## Calculated Fermi velocity and density of states near the Fermi level for crystals that contain copper

We ran LDA calculations in GPAW 26.7.0 for 15 crystals that contain copper, and the table shows the resulting Fermi velocity and density of states near the Fermi level. Before these calculations, the crystal structures had been relaxed with PBEsol. Mean atomic masses are taken from the formulas and are not part of the calculated output.

| crystal | mean Fermi velocity (×10⁵ m/s) | DOS within 0.2 eV of the Fermi level (states/eV per atom) | mean atomic mass (u) |
|---|---|---|---|
| ZnCu (CsCl type) | 13.6 | 0.244 | 64.5 |
| Cu2AgAu (P3m1) | 11.7 | 0.279 | 108.0 |
| InCuAuSn (P3m1) | 10.6 | 0.331 | 123.5 |
| CuPtSn2 (P-3m1) | 9.1 | 0.368 | 124.0 |
| InCu (P3m1) | 8.9 | 0.368 | 89.2 |
| CuAsS2 (P-4m2) | 6.0 | 0.269 | 50.6 |
| CoCuSn2 (P-3m1) | 5.2 | 0.661 | 90.0 |
| CoNiCu2 (P3m1) | 3.2 | 0.913 | 61.2 |
| CoCu (C2/m) | 2.9 | 0.870 | 61.2 |
| CoCuS2 (R-3m) | 2.8 | 0.627 | 46.6 |
| HfCu (CsCl type) | 2.7 | 1.406 | 121.0 |
| TiNiCuW (P4mm) | 2.6 | 0.746 | 88.5 |
| TiCu (CsCl type) | 2.2 | 1.590 | 55.7 |
| GaCuO2 (R3m) | 1.8 | 0.351 | 41.3 |
| Ti3Cu (Cu3Au type) | 1.7 | 1.657 | 51.8 |

As a rule of thumb for this set, the higher the density of states near the Fermi level, the lower the Fermi velocity, with some exceptions. The trend does not hold for CoNiCu2 and GaCuO2. CoNiCu2 has a higher density of states near the Fermi level than GaCuO2 (0.913 states/eV per atom and 0.351 states/eV per atom). Its Fermi velocity of 3.2 ×10⁵ m/s is still higher than the 1.8 ×10⁵ m/s of GaCuO2. Of the crystals in the table, 3 contain titanium. Their mean Fermi velocity is 2.2 ×10⁵ m/s, while the rest average 6.5 ×10⁵ m/s. The Fermi velocity spans from 1.7 ×10⁵ m/s for Ti3Cu up to 13.6 ×10⁵ m/s for ZnCu.